This table holds calculated defect formation energy and gap between filled and empty levels for 9 point defects in crystals that contain sulfur. The calculations were done in VASP 6.6.1 at the PBE+D3(BJ) level.

| crystal | crystal structure | defect | defect formation energy (eV) | gap between filled and empty levels (eV) |
|---|---|---|---|---|
| Hf5SeS9 | P3m1 | S vacancy (site 8 of 9), cell of 44 atoms | 4.09 | 0.000 |
| Ga4Te2SeS | P3m1 | H interstitial, cell of 33 atoms | 1.19 | 0.000 |
| BiSb3Te4S2 | R3m | Te vacancy (site 3 of 4), cell of 29 atoms | 1.66 | 0.190 |
| Ga2SeS | P3m1 | Ga-on-Se antisite (site 2 of 2), cell of 32 atoms | 3.07 | 0.000 |
| GaInS2 | R3m | In vacancy, cell of 27 atoms | 2.62 | 0.000 |
| TiSnSeS3 | P3m1 | Se-on-Ti antisite, cell of 24 atoms | 4.39 | 0.211 |
| ZrHfSe2S2 | P3m1 | Zr vacancy, cell of 23 atoms | 6.49 | 0.759 |
| WMoSeS3 | P3m1 | S-on-Se antisite, cell of 24 atoms | -0.56 | 0.791 |
| GeSnSe3S | Pm | Sn-on-Ge antisite (next to 1 S and 5 Se), cell of 24 atoms | -0.64 | 0.063 |

For this set of crystals, the defect formation energy and the gap between filled and empty levels appear to vary independently of each other. The mean gap between filled and empty levels is 0.000 eV for the 3 crystals that contain gallium and 0.336 eV for all others. The defects are neutral, and their energies are for atoms exchanged with the pure elements.